This table gives transverse speed of sound and bulk modulus for 12 crystals of space group Cm that contain selenium. They were computed in MACE at the MACE-MPA-0 level.

```
crystal	transverse speed of sound (km/s)	bulk modulus (GPa)
Sn4TeSe2S5	2.1	34
Sn4Se5S3	2.0	34
Zn4Cd2TeSe2S3	2.0	50
Sn4Te2SeS5	2.0	32
AlGa2InSe6	1.9	45
Mg4Zn3HgTe6Se2	1.8	39
Zn3CdHg2Se3S3	1.8	49
Zn3CdHg2Se6	1.7	46
Cd6TeSe4S	1.6	40
ZnHg3Se4	1.4	42
Tl3AsSeS2	0.8	11
Tl3AsSe2S	0.7	10
```

Zn4Cd2TeSe2S3 has the highest bulk modulus, 50 GPa, while Tl3AsSe2S has the lowest, 10 GPa. Within this table, the bulk modulus does not follow the transverse speed of sound in any clear way. The mean bulk modulus is 45 GPa for the 5 crystals that contain zinc and 29 GPa for the others.